For 7 point defects in crystals that contain tungsten, the distance to the site's neighbours, substitution energy and change in volume per atom were calculated with r2SCAN, using the unnamed plane-wave code. The results are given in the following table.

```
crystal  crystal structure                                                             defect  mean distance to neighbours (Å)  substitution energy (eV)  change in volume (%)
WSi2                P6_222                                         As-doped, cell of 27 atoms                           2.6597                       2.0                   1.2
TiW7                  P2/m                                         Zr-doped, cell of 32 atoms                           2.7882                       0.9                   0.9
WO3                   Pmmn  Nb-doped, −1% biaxial strain in the (100) plane, cell of 32 atoms                           1.9645                       0.3                   0.9
WMoSi4                  P2                                         Ta-doped, cell of 36 atoms                           2.6334                      −0.6                   0.6
VWN2                  Imm2                                         Ni-doped, cell of 32 atoms                           2.2271                       2.5                   0.2
HfW2           cubic Laves                                          V-doped, cell of 24 atoms                           2.6489                       0.0                  −0.8
SrWO4               I4_1/a                                         Lu-doped, cell of 24 atoms                           2.3712                       0.9                  −6.2
```

In this table the substitution energy and the change in volume per atom show no clear relation. The substitution energy ranges from −0.6 eV for Ta-doped WMoSi4 to 2.5 eV for Ni-doped VWN2. The defects are neutral, and their energies refer to atoms exchanged with the pure elements.